## Crystals that contain sulfur: volume per atom and density

Here are 21 crystals that contain sulfur with their volume per atom and density. The values come from MACE-MPA-0+D3(BJ) calculations run in MACE 0.3.16. Mean atomic mass comes from the formula alone, not from the calculations.

| crystal | structure | volume per atom (Å³) | mean atomic mass (u) | density (g/cm³) |
|---|---|---|---|---|
| LiAlS2 | P-4m2 | 19.2 | 25 | 2.1 |
| Na3S2O | P3 | 18.5 | 25 | 2.2 |
| Li2CdGeS4 | Pmn2_1 | 20.8 | 41 | 3.3 |
| Ti2Si2SN4O | Cm | 13.0 | 26 | 3.3 |
| NaAg2PS4 | I-4 | 22.2 | 50 | 3.7 |
| SrSO3 | P2_1/m | 14.7 | 34 | 3.8 |
| Zn2Be3Cd2S7 | R3m | 18.4 | 43 | 3.9 |
| Al2Ga9InSe3S9 | P31m | 23.3 | 55 | 3.9 |
| MgAg2GeS4 | Ama2 | 22.0 | 55 | 4.2 |
| Cd3S3O10 | P2_1 | 13.7 | 37 | 4.5 |
| InS | P-6m2 | 27.0 | 73 | 4.5 |
| In2SeS | P-6m2 | 28.7 | 85 | 4.9 |
| Ba5In4Te4S7 | Imm2 | 31.5 | 94 | 5.0 |
| NbCu3Se2S2 | Cmm2 | 20.9 | 63 | 5.0 |
| Cd4Pb2SeS5 | P3m1 | 29.0 | 92 | 5.3 |
| Sb8TeSe5S6 | Pm | 26.2 | 84 | 5.4 |
| Hf4TiSnS12 | P-1 | 21.3 | 70 | 5.5 |
| Sb8Te5SeS6 | Pm | 28.5 | 94 | 5.5 |
| Sb4Te3S3 | R3m | 27.5 | 97 | 5.8 |
| WMoS4 | P-6m2 | 17.9 | 68 | 6.3 |
| W4Se3S5 | P3m1 | 18.7 | 94 | 8.4 |

On the whole, mean atomic mass goes up with volume per atom: where the volume per atom is larger, the mean atomic mass tends to be higher too. Al2Ga9InSe3S9 and W4Se3S5 go against this. Al2Ga9InSe3S9 has the larger volume per atom of the two (23.3 Å³ against 18.7 Å³), yet its mean atomic mass is lower: 55 u against 94 u. The same thing happens with Li2CdGeS4 and WMoS4. With 20.8 Å³, Li2CdGeS4 has the larger volume per atom (against 17.9 Å³ for WMoS4), but its mean atomic mass is lower: 41 u against 68 u.